### Elastic constant C11 and transverse speed of sound for a set of crystals that contain aluminium

The elastic constant C11 and transverse speed of sound were calculated for 7 crystals that contain aluminium. The method is PET-OMat-S. The program is UPET.

\begin{tabular}{lrrr}
\hline
crystal & structure & C11 (GPa) & transverse speed of sound (km/s) \\
\hline
TiAlC2 & R-3m & 350 & 4.70 \\
Al3GaS6 & R3 & 163 & 3.71 \\
Al3NiAg & P3m1 & 190 & 3.47 \\
Al2CuRu3 & P-3m1 & 356 & 3.19 \\
AlWMo & I4mm & 280 & 2.72 \\
La2Al3Fe & R-3m & 119 & 2.67 \\
AlPt3 & Cu3Au type & 286 & 2.15 \\
\hline
\end{tabular}

The largest value of the elastic constant C11 is 356 GPa, for Al2CuRu3. The smallest is 119 GPa, for La2Al3Fe. In this table, the elastic constant C11 does not follow the transverse speed of sound in any clear way. Compare AlWMo (transverse speed of sound 2.72 km/s) with La2Al3Fe (transverse speed of sound 2.67 km/s). The transverse speed of sound is nearly the same. The elastic constant C11 is not: 280 GPa against 119 GPa.